Computed minimum direct gap, mean nearest-neighbour distance and formation energy of crystals that contain indium

Each row of the table is one of 8 crystals that contain indium, and the columns give the minimum direct gap, mean nearest-neighbour distance and formation energy. All values come from calculations with PBE+D3(BJ), run in CP2K 2026.2.

\begin{tabular}{lrrr}
\hline
crystal & minimum direct gap (eV) & mean nearest-neighbour distance (Å) & formation energy (eV/atom) \\
\hline
GaIn2AsP2 (P3m1) & 0.3 & 2.480 & -0.24 \\
Al2In4SbP5 (Pm) & 0.2 & 2.470 & -0.26 \\
GaInS3 (R-3) & 0.6 & 2.446 & -0.68 \\
AlGaIn2P4 (R3m) & 0.8 & 2.423 & -0.35 \\
AlGaInP3 (Imm2) & 1.5 & 2.399 & -0.39 \\
Ga3InO6 (Cm) & 1.3 & 1.933 & -1.70 \\
Ga2InB2N5 (I-4m2) & 1.6 & 1.793 & -0.30 \\
In2Si2O7 (C2/m) & 2.7 & 1.729 & -2.25 \\
\hline
\end{tabular}

The mean nearest-neighbour distance ranges from 1.729 Å for In2Si2O7 to 2.480 Å for GaIn2AsP2. The minimum direct gap and the mean nearest-neighbour distance tend to run in opposite directions here: a larger minimum direct gap usually comes with a smaller mean nearest-neighbour distance. GaIn2AsP2 and Al2In4SbP5 go against this tendency. The minimum direct gap of GaIn2AsP2 (0.3 eV) is larger than that of Al2In4SbP5 (0.2 eV), yet its mean nearest-neighbour distance (2.480 Å) is larger than the mean nearest-neighbour distance of Al2In4SbP5 (2.470 Å).